### Comparison of maximum atomic spin moment and work function across films with (11-20) faces

The following values of maximum atomic spin moment and work function were computed for 10 films with (11-20) faces. All calculations were performed with PBEsol in CP2K 2026.2.

| crystal | crystal structure | film | max. spin moment of an atom (μB) | work function (eV) |
|---|---|---|---|---|
| MnSb(11-20) | NiAs type | 6.0 Å | 4.020 | 4.49 |
| CrAgS2(11-20) | R3m | 3.5 Å | 3.219 | 4.93 |
| V2C(11-20) | CdI2 type | 5.7 Å | 0.873 | 3.86 |
| NaCrSe2(11-20) | R-3m | 5.6 Å | 3.650 | 4.06 |
| MnNiAs2(11-20) | – | 7 Å, Mn at the surface | 3.247 | 4.28 |
| TiN(11-20) | WC type | 10.1 Å | 0.000 | 3.58 |
| FeNiPt(11-20) | P3m1 | 5.3 Å | 3.241 | 4.78 |
| Ta2VN3(11-20) | – | 9 Å, V at the surface | 1.636 | 4.13 |
| Ta6Cr4C5(11-20) | – | 8 Å, Cr at the surface | 2.171 | 3.97 |
| FeNi(11-20) | WC type | 6.2 Å | 3.177 | 4.01 |

The largest maximum atomic spin moment in the table is found for MnSb(11-20), at 4.020 μB, and the smallest maximum atomic spin moment for TiN(11-20), at 0.000 μB. Crystals with a larger maximum atomic spin moment are generally found to have a larger work function as well, although the trend is not followed in every case. The trend does not hold for NaCrSe2(11-20) and CrAgS2(11-20): although NaCrSe2(11-20) has the larger maximum atomic spin moment of the two (3.650 μB against 3.219 μB), its work function of 4.06 eV is smaller than the 4.93 eV of CrAgS2(11-20).